### Computed gap between filled and empty levels and maximum atomic spin moment, point defects in crystals that contain magnesium

The following table holds calculated gap between filled and empty levels and maximum atomic spin moment for 10 point defects in crystals that contain magnesium. We run all calculations with DD-r2SCANH in the unnamed code. We relax the crystal structures with r2SCAN before these calculations.

<table>
<tr><th>crystal</th><th>crystal structure</th><th>defect</th><th>gap between filled and empty levels (eV)</th><th>max. spin moment of an atom (μB)</th></tr>
<tr><td>Mg6NiO8</td><td>Fm-3m</td><td>Li interstitial, cell of 61 atoms</td><td>3.360</td><td>1.0</td></tr>
<tr><td>MgO</td><td>rock salt</td><td>Rh-doped, cell of 54 atoms</td><td>4.809</td><td>0.8</td></tr>
<tr><td>MgSiO3</td><td>Cmcm</td><td>25% Bi</td><td>3.458</td><td>0.5</td></tr>
<tr><td>MgCd5S6</td><td>P3m1</td><td>Cd vacancy (site 3 of 5), cell of 47 atoms</td><td>0.437</td><td>0.4</td></tr>
<tr><td>Mg2ZnCd2S5</td><td>Imm2</td><td>As-doped, cell of 30 atoms</td><td>1.610</td><td>0.4</td></tr>
<tr><td>MgCN2</td><td>R-3m</td><td>Sb-doped, cell of 64 atoms</td><td>3.068</td><td>0.3</td></tr>
<tr><td>Mg2GaCuSe4</td><td>I-42m</td><td>As-doped, cell of 40 atoms</td><td>1.103</td><td>0.3</td></tr>
<tr><td>MgSiP2</td><td>I-42d</td><td>Ge-doped, cell of 40 atoms</td><td>1.398</td><td>0.3</td></tr>
<tr><td>MgGeP2</td><td>I-42d</td><td>Sn-doped, cell of 32 atoms</td><td>1.095</td><td>0.2</td></tr>
<tr><td>MgO2</td><td>Pa-3</td><td>Lu-doped, cell of 48 atoms</td><td>0.000</td><td>0.1</td></tr>
</table>

Most crystals that have a larger gap between filled and empty levels also show a larger maximum atomic spin moment. The tendency does not hold for Sb-doped MgCN2 and the Cd vacancy in MgCd5S6. With 3.068 eV against 0.437 eV, Sb-doped MgCN2 has the larger gap between filled and empty levels, yet its maximum atomic spin moment (0.3 μB) is smaller than that of the Cd vacancy in MgCd5S6 (0.4 μB). The maximum atomic spin moment ranges from 0.1 μB for Lu-doped MgO2 to 1.0 μB for the Li interstitial in Mg6NiO8.